Here you will find 13 films with (001) faces, each with its electron affinity and minimum direct gap. None of these values are measured. They come from LDA calculations run in GPAW. Before these calculations, all structures had been relaxed with PBEsol.

| crystal | crystal structure | film | electron affinity (eV) | minimum direct gap (eV) |
|---|---|---|---|---|
| GeSnO4(001) | P2_1/c | 10.2 Å | 6.625 | 0.791 |
| Zr3Se2O4(001) | – | 8 Å, Se at the surface | 5.332 | 0.842 |
| AlGaO3(001) | C2/m | 11.1 Å | 5.118 | 1.881 |
| AgCl(001) | rock salt | 5.4 Å | 4.837 | 2.028 |
| SiO2(001) | P4_32_12 | 5.3 Å | 4.610 | 3.407 |
| LiGaO2(001) | P4_12_12 | 4.8 Å | 3.807 | 2.549 |
| ZrO2(001) | – | 8 Å, O at the surface | 3.704 | 3.759 |
| TeO2(001) | P4_12_12 | 9.3 Å | 3.179 | 2.625 |
| SnF2(001) | P4_12_12 | 6.2 Å | 3.060 | 3.031 |
| HfO2(001) | rutile | 6.4 Å | 2.786 | 4.161 |
| CaMgO4(001) | P2_1/c | 5.2 Å | 1.889 | 3.194 |
| RbCl(001) | rock salt | 16.4 Å | 1.698 | 4.570 |
| NaLaO2(001) | I4_1/amd | 14.2 Å | 1.378 | 2.143 |

Across the table, a larger electron affinity tends to go with a smaller minimum direct gap. Compare ZrO2(001) with NaLaO2(001). Although ZrO2(001) has the larger electron affinity (3.704 eV, against 1.378 eV), its minimum direct gap of 3.759 eV is larger than the 2.143 eV of NaLaO2(001). The minimum direct gap ranges from 0.791 eV for GeSnO4(001) to 4.570 eV for RbCl(001).